The following values of the Debye temperature, minimum optical phonon frequency and band gap refer to 9 crystals that contain antimony and were obtained from r2SCAN calculations performed with VASP.

```
crystal	structure	elastic Debye temperature (K)	min. optical phonon at Γ (cm⁻¹)	band gap (eV)
KSnSb	P6_3mc	186.7	32	0.5
KMgSb	P4/nmm	233.0	79	1.7
ScPtSb	half-Heusler	304.2	154	0.8
Al3Sb2As	Imm2	327.0	71	1.3
IrSbSe	P2_13	351.1	104	1.5
TaFeSb	half-Heusler	374.9	182	1.1
Al4SbAs2P	Pmm2	398.2	75	1.0
ScNiSb	half-Heusler	412.1	199	0.3
B3SbAsP	Cm	676.4	155	0.8
```

With 676.4 K, B3SbAsP shows the highest Debye temperature of the set, while KSnSb, with 186.7 K, shows the lowest. For most pairs of crystals in the table, the one with the higher minimum optical phonon frequency also has the higher Debye temperature. One departure from this pattern concerns ScPtSb and Al4SbAs2P. The minimum optical phonon frequency of ScPtSb is higher (154 cm⁻¹ against 75 cm⁻¹), while its Debye temperature is lower (304.2 K against 398.2 K). The 3 crystals that contain arsenic have a mean Debye temperature of 467.2 K, against 310.3 K for the remaining entries.